We calculated the bulk modulus, density, elastic constant C33 and elastic constant C13 of 14 crystals of space group P3m1 with PET-MAD-S 1.6, using UPET, and collect the results in the table below.

| crystal | bulk modulus (GPa) | density (g/cm³) | C33 (GPa) | C13 (GPa) |
|---|---|---|---|---|
| ZrHfTiN3 | 222.09 | 8.934 | 372.30 | 154.7 |
| Al3Cu4Ag3 | 107.29 | 7.555 | 181.19 | 71.5 |
| ZnHgTeSe | 47.10 | 6.760 | 95.37 | 28.4 |
| Al2GaBi3 | 43.90 | 6.431 | 87.05 | 22.1 |
| MgZn5Hg2Te8 | 42.88 | 5.969 | 86.68 | 24.9 |
| GaIn2Sb2N | 57.11 | 5.962 | 111.97 | 39.9 |
| Ga5InAs2N4 | 80.30 | 5.960 | 126.11 | 26.5 |
| Ge7Pb | 54.23 | 5.873 | 113.34 | 28.9 |
| YAlIn2N4 | 138.75 | 5.578 | 229.30 | 100.5 |
| AlGa2AsN2 | 127.32 | 5.272 | 270.57 | 85.5 |
| Ga2In4Sb3P3 | 51.70 | 5.178 | 110.56 | 32.4 |
| Cu3SeS2 | 88.25 | 5.094 | 133.00 | 72.8 |
| MgHgS2 | 55.93 | 4.911 | 91.38 | 39.2 |
| AlGa2SbP2 | 66.93 | 4.208 | 141.73 | 34.5 |

For the majority of entries, a crystal whose bulk modulus is higher than that of another also has a higher elastic constant C33. For MgHgS2 and Ga2In4Sb3P3 the trend is reversed: MgHgS2 has the higher bulk modulus of the two (55.93 GPa against 51.70 GPa), while its elastic constant C33 is lower (91.38 GPa against 110.56 GPa). Of all entries, the bulk modulus is highest for ZrHfTiN3, at 222.09 GPa, and lowest for MgZn5Hg2Te8, at 42.88 GPa. The 5 crystals that contain nitrogen have a mean bulk modulus of 125.11 GPa, compared with 62.02 GPa for the remaining crystals.